# Progress table: density and lattice parameter a of crystals of space group P-31m that contain oxygen

The table below lists the density and lattice parameter a I have calculated so far for 17 crystals of space group P-31m that contain oxygen, using MACE-MPA-0 in MACE 0.3.16. Unlike the other columns, the mean atomic mass needs no calculation beyond the formula.

```
crystal         mean atomic mass (u)  density (g/cm³)   a (Å)
LiGaPb2O6                       58.7             7.89  5.4516
SrTa2O6                         60.6             6.77  5.3532
AlIn5Ag6O12                     60.0             6.76  5.6450
CdCu2SnO4                       52.8             6.05  5.8607
PdAs2O6                         39.1             5.86  4.9220
Al2GaIn3Cu6O12                  43.4             5.76  5.4544
Zr4Al2CO                        55.9             5.51  5.6813
AlGaCu2O4                       36.0             5.50  5.1295
NiAs2O6                         33.8             5.47  4.8350
BaSb2O6                         53.0             5.35  5.3692
LaCrTeO6                        46.1             5.29  5.3371
SrSb2O6                         47.5             5.24  5.3348
BaCaSb4O12                      47.6             5.22  5.3355
SrCaSb4O12                      44.8             5.14  5.3168
BaRu2O6                         48.4             5.13  5.3648
MnAs2O6                         33.4             4.99  4.8841
Li3AlGa2O6                      23.6             4.32  4.9890
```

- On the whole, a higher mean atomic mass is mostly found in the crystals whose lattice parameter a is larger.
- The trend does not hold for CdCu2SnO4 and SrTa2O6. Although the lattice parameter a of CdCu2SnO4 is larger (5.8607 Å compared with 5.3532 Å), its mean atomic mass of 52.8 u is lower than the 60.6 u of SrTa2O6.
- The same kind of exception appears for Al2GaIn3Cu6O12 and BaCaSb4O12. With 5.4544 Å, the lattice parameter a of Al2GaIn3Cu6O12 is larger than the 5.3355 Å of BaCaSb4O12, yet the mean atomic mass of Al2GaIn3Cu6O12, 43.4 u, is lower than that of BaCaSb4O12, 47.6 u.
- The lattice parameter a of SrTa2O6, 5.3532 Å, is close to that of SrCaSb4O12, 5.3168 Å. The mean atomic mass is not, since I get 60.6 u and 44.8 u.